# Crystals that contain hydrogen, with density, band gap, density of states near the Fermi level and volume per atom

Listed: density, band gap, density of states near the Fermi level and volume per atom of 12 crystals that contain hydrogen, computed with PBE in VASP 6.6.1.

```
crystal,structure,density (g/cm³),band gap (eV),DOS within 0.2 eV of the Fermi level (states/eV per atom),volume per atom (Å³)
NaSnHBr2,P4/mmm,3.55,0.000,0.173,28.3
CaScSiH,P-6m2,2.46,0.000,0.126,19.2
InH2F,P4/mmm,3.60,0.000,0.070,15.7
Na2PdH2,I4/mmm,3.50,0.000,0.081,14.6
Hf2PdH2,I4/mmm,12.26,0.000,0.677,12.6
V4HCl,P-1,5.51,0.000,0.725,12.1
LaScH4,R-3m,4.35,0.000,0.322,12.0
LuH2,fluorite,9.30,0.000,0.196,10.5
CuAgH2O2,P-4m2,5.48,0.000,0.176,10.4
Li2PdH2,I4/mmm,4.06,0.000,0.085,10.0
GaAuH2O4,Pm,7.36,0.000,0.317,9.4
PtH,rock salt,17.61,0.000,0.273,9.2
```

A tendency is seen: as the volume per atom rises, the density mostly falls. Compare Hf2PdH2 (volume per atom 12.6 Å³, density 12.26 g/cm³) with Li2PdH2 (volume per atom 10.0 Å³, density 4.06 g/cm³). Hf2PdH2 has the larger volume per atom, yet the higher density. Hf2PdH2 is denser than Li2PdH2, although its volume per atom is larger. This is explained by its heavier atoms: the mean atomic mass is 93.1 u for Hf2PdH2 against 24.5 u for Li2PdH2. Density is mean atomic mass divided by volume per atom.